**Computed Young's modulus, minimum optical phonon frequency and density for crystals of four elements**

For 11 crystals of four elements, I ran PET-OMat-S calculations in UPET 0.3.1 and collected the Young's modulus, minimum optical phonon frequency and density in the table below.

| crystal | Young's modulus (GPa) | min. optical phonon at Γ (cm⁻¹) | density (g/cm³) |
|---|---|---|---|
| Fe2Ni4PtIr (Pmm2) | 229 | 102 | 12.5 |
| Ti4Al4NiCu3 (Pm) | 178 | 97 | 5.2 |
| Ti4TaNb2Al9 (Pmmm) | 135 | 79 | 5.1 |
| Si3GeSn2C4 (P3m1) | 205 | 72 | 5.0 |
| Al3NiCuRh (Amm2) | 167 | 69 | 6.5 |
| Al2InSbP2 (I-4m2) | 84 | 68 | 3.8 |
| BaCaLi2Bi2 (P-3m1) | 55 | 58 | 5.6 |
| CsRbLu2Se4 (C2/m) | 55 | 50 | 5.9 |
| ZnCu3Se3S (Pm) | 38 | 50 | 5.3 |
| Mg4SiSn3P8 (P3m1) | 59 | 46 | 3.1 |
| Co6Pt2SiGe3 (P3m1) | 83 | 44 | 10.8 |

- There is a tendency for the Young's modulus to be higher where the minimum optical phonon frequency is higher.
- The trend breaks for BaCaLi2Bi2 and Co6Pt2SiGe3. Although BaCaLi2Bi2 has the higher minimum optical phonon frequency of the two (58 cm⁻¹ and 44 cm⁻¹), its Young's modulus is lower, at 55 GPa against 83 GPa.
- Of these crystals, 3 contain nickel. Their mean Young's modulus is 191 GPa, while the others have a mean of 89 GPa.
- Of all entries, Fe2Ni4PtIr has the highest Young's modulus (229 GPa), while the Young's modulus of ZnCu3Se3S is lowest (38 GPa).